### Films that contain silicon: density of states near the Fermi level and work function

We collect here the density of states near the Fermi level and work function of 15 films that contain silicon. LDA calculations in PySCF provide every value. The structures we use had previously been relaxed with a different method, PBEsol.

\begin{tabular}{lrrrr}
\hline
crystal & crystal structure & film & DOS within 0.2 eV of the Fermi level (states/eV per atom) & work function (eV) \\
\hline
SmRuSi(100) & P4/nmm & 4.2 Å & 2.2 & 3.53 \\
IrSi(100) & Pnma & 5.5 Å & 0.9 & 4.97 \\
LaIrSi3(100) & I4mm & 4.3 Å & 0.6 & 4.53 \\
TaWSi4(110) & – & 9 Å, Ta at the surface & 0.6 & 4.58 \\
Re2Si(110) & I4/mmm & 10.3 Å & 0.6 & 5.14 \\
Ta3Si2Ge2Sn2(001) & – & 13 Å, Sn at the surface & 0.6 & 4.43 \\
Ta3Si4Ge2(001) & – & 13 Å, Si at the surface & 0.6 & 4.64 \\
SiGe2Pb(11-20) & R3m & 6.3 Å & 0.5 & 4.74 \\
SiSn3(110) & I-42d & 5.6 Å & 0.5 & 4.55 \\
PdPtSi(010) & Amm2 & 3.7 Å & 0.5 & 5.14 \\
WSi2(110) & – & 9 Å, W at the surface & 0.5 & 5.02 \\
BaSi2(11-20) & P-3m1 & 4.0 Å & 0.4 & 3.55 \\
W2MoSi6(001) & Fmmm & 13.6 Å & 0.4 & 4.76 \\
La2HgSi2Pb(010) & Imm2 & 9.1 Å & 0.4 & 3.41 \\
TaSi2(11-20) & P6\_222 & 8.7 Å & 0.3 & 4.52 \\
\hline
\end{tabular}

We find no clear connection between the density of states near the Fermi level and the work function among these crystals.